We calculated the band gaps of 9 crystals of space group Pmn2_1 with LAK. The calculations used VASP. The table gives the results. Structural relaxation was done separately, with r2SCAN. The mean atomic mass follows directly from the composition. It is not computed.

| crystal | mean atomic mass (u) | band gap (eV) |
|---|---|---|
| GaInP2 | 61.62 | 2.00 |
| GaInN2 | 53.14 | 1.01 |
| GaInAs2 | 83.60 | 0.80 |
| AgGaS2 | 60.43 | 0.45 |
| GaInSb2 | 107.02 | 0.32 |
| TaNbO4 | 56.31 | 0.00 |
| SnGeSiC | 57.86 | 0.00 |
| SiGe2C | 46.34 | 0.00 |
| SiSn2C | 69.38 | 0.00 |

Here, knowing the mean atomic mass says little about the band gap.